Calculated values of formation energy, mean nearest-neighbour distance and density for crystals of three elements

The table lists the formation energy, mean nearest-neighbour distance and density of 7 crystals of three elements, calculated with PET-MAD-S 1.6 in UPET 0.3.1.

```
crystal   structure  formation energy (eV/atom)  mean nearest-neighbour distance (Å)  density (g/cm³)
Cu6SnPb        Pmm2                       0.105                                 2.59            10.01
Cu6SnSb        Pmm2                       0.065                                 2.62             9.03
Ge3SnSe4       C2/m                      -0.202                                 2.76             5.69
TiVGe2         R-3m                      -0.244                                 2.51             6.25
PdSbTe        P2_13                      -0.370                                 2.73             8.18
In2SnSe4      I-4m2                      -0.501                                 2.67             5.96
TiTa2Si2     P4/mbm                      -0.718                                 2.50            10.12
```

The highest density in the table belonged to TiTa2Si2 (10.12 g/cm³), the lowest to Ge3SnSe4 (5.69 g/cm³). Where the density was higher, the mean nearest-neighbour distance was usually smaller. An exception appeared between Cu6SnSb and TiVGe2. The density was 9.03 g/cm³ for Cu6SnSb and 6.25 g/cm³ for TiVGe2, but the mean nearest-neighbour distance was 2.62 Å and 2.51 Å, so the mean nearest-neighbour distance of Cu6SnSb was larger.